Calculated minimum optical phonon frequency, mean nearest-neighbour distance, density and maximum zone-centre phonon frequency without LO shift of crystals that contain tellurium

This table lists the minimum optical phonon frequency, mean nearest-neighbour distance, density and maximum zone-centre phonon frequency without LO shift of 7 crystals that contain tellurium, calculated with PET-MAD-S 1.6 in UPET 0.3.1.

```
crystal           min. optical phonon at Γ (cm⁻¹)  mean nearest-neighbour distance (Å)  density (g/cm³)  max. phonon at Γ, no LO shift (cm⁻¹)
WTeSO9 (P3m1)                             −198.50                                1.736            5.718                                1054.5
GaInTe2 (I222)                             −47.67                                2.885            5.896                                 209.4
GeSb2Te4 (I-4m2)                          −117.74                                3.000            6.165                                 119.1
Ga2TeSe (P4/mmm)                           −69.62                                3.028            6.214                                 121.8
HgCdTe2 (P-4m2)                             19.07                                2.839            6.673                                 142.3
ZnHg3Te4 (Amm2)                             19.72                                2.746            7.263                                 162.6
Cd5PbTe6 (C2/m)                             19.15                                3.054            7.265                                 123.4
```

- Cd5PbTe6 comes out on top for density with 7.265 g/cm³, while WTeSO9 sits at the bottom with 5.718 g/cm³.
- In most cases, the crystals with a higher density also show a higher minimum optical phonon frequency.
- GeSb2Te4 doesn't follow this tendency: its density is higher than that of GaInTe2 (6.165 g/cm³ against 5.896 g/cm³), yet its minimum optical phonon frequency is lower (−117.74 cm⁻¹ against −47.67 cm⁻¹).

Some frequencies below are listed as negative. These are imaginary frequencies, and they mean the structure isn't stable as given here.